**Calculated distance to the site's neighbours and change in volume per atom of point defects in crystals that contain oxygen**

For 14 point defects in crystals that contain oxygen, distance to the site's neighbours and change in volume per atom were computed at the PBE level using the unnamed plane-wave code and are summarized in the table.

```
crystal       crystal structure                      defect  mean distance to neighbours (Å)  change in volume (%)
Al2GaInO6                    R3                    12.5% Si                            1.855                   0.2
Ba2Hg3Pd7O14               C2/m  Pt-doped, cell of 26 atoms                            1.992                   0.7
Ti3WO8                     Cmmm   V-doped, cell of 24 atoms                            2.001                  -0.4
BaSrHf2O6                  Cmmm                      25% Fe                            2.004                  -3.9
AlGaO3                      R3c  Ge-doped, cell of 40 atoms                            2.053                   2.3
V3Al3C4O4                    Pm                       25% F                            2.059                   1.1
CaSb2O6                   P-31m                     4.17% N                            2.088                   0.5
Mg3Zn2O5                   R-3m  In-doped, cell of 40 atoms                            2.205                   3.7
Na2CoSnO4                  C2/m  Sb-doped, cell of 32 atoms                            2.297                   4.7
Nb2O5                      Pbam  Cl-doped, cell of 28 atoms                            2.328                   3.7
ZrTiPb2O6                  I4mm  In-doped, cell of 30 atoms                            2.342                   1.4
Y2BiO2                   I4/mmm                       10% S                            2.514                   4.1
YInO3                       R32   P-doped, cell of 30 atoms                            2.792                   6.1
La2O3                     P-3m1                     16.7% P                            3.011                  17.0
```

- The data show a general trend of distance to the site's neighbours rising with change in volume per atom.
- Compared with In-doped ZrTiPb2O6, In-doped Mg3Zn2O5 has a larger change in volume per atom (3.7 % against 1.4 %), while its distance to the site's neighbours is smaller (2.205 Å against 2.342 Å).
- La2O3 with 16.7% P has the largest distance to the site's neighbours in the table (3.011 Å), and Al2GaInO6 with 12.5% Si has the smallest distance to the site's neighbours (1.855 Å).